The table below lists the band gap and ionisation energy of 10 films with (110) faces, all calculated with PBE in VASP 6.6.1. We took structures that had already been relaxed with PBEsol.

| crystal | crystal structure | film | band gap (eV) | ionisation energy (eV) |
|---|---|---|---|---|
| Al3Sb2P(110) | Cmc2_1 | 12.5 Å | 1.24 | 5.1 |
| Hg5Te3Se2(110) | – | 12 Å, Se at the surface | 0.24 | 5.0 |
| CaHF(110) | half-Heusler | 5.7 Å | 3.68 | 4.6 |
| Zn2SO(110) | P4/mmm | 9.5 Å | 0.62 | 5.4 |
| Mg2CdO3(110) | I4/mmm | 8.9 Å | 1.48 | 4.6 |
| CuCl(110) | zinc blende | 13.1 Å | 1.17 | 5.2 |
| TaBiO4(110) | I4_1/amd | 10.5 Å | 3.12 | 7.3 |
| SrPbTe2(110) | – | 9 Å, Pb at the surface | 0.81 | 5.0 |
| GeSn(110) | zinc blende | 10.8 Å, H-capped | 0.51 | 4.4 |
| BP(110) | zinc blende | 20.8 Å | 0.35 | 5.5 |

At one end of the range sits TaBiO4(110), whose ionisation energy is 7.3 eV, and at the other end sits GeSn(110), with 4.4 eV. Sorting the crystals by band gap gives no clear ordering of the ionisation energy. The mean ionisation energy is 5.8 eV among the 3 crystals that contain oxygen and 5.0 eV among those that do not.